### Computed lattice parameter c and formation energy for a set of crystals of space group Pm that contain phosphorus

Listed in the table are the lattice parameter c and formation energy of 6 crystals of space group Pm that contain phosphorus, computed with PBE+D3(BJ) using the SIESTA 5.4.2 code.

```
crystal   c (Å)  formation energy (eV/atom)
In8As3P5   7.34                     -0.1831
In4As3P    7.45                     -0.1887
Ga4As3P    6.91                     -0.3288
Ga8As3P5   6.79                     -0.3522
Al4As3P    6.90                     -0.4665
Al8As3P5   6.79                     -0.5179
```

The formation energy follows the lattice parameter c fairly well here. In most pairs of crystals, the one with the larger lattice parameter c also has the higher formation energy. Look at In4As3P and In8As3P5 to see that the rule is not strict: In4As3P has a larger lattice parameter c (7.45 Å against 7.34 Å), but a lower formation energy (-0.1887 eV/atom against -0.1831 eV/atom). A similar lattice parameter c does not guarantee a similar formation energy. Ga4As3P has 6.91 Å and Al4As3P has 6.90 Å, yet their formation energy values are -0.3288 eV/atom and -0.4665 eV/atom. The series Al8As3P5 -0.5179 eV/atom, Ga8As3P5 -0.3522 eV/atom, In8As3P5 -0.1831 eV/atom shows a group trend: as the element that changes moves down its group, the formation energy grows step by step.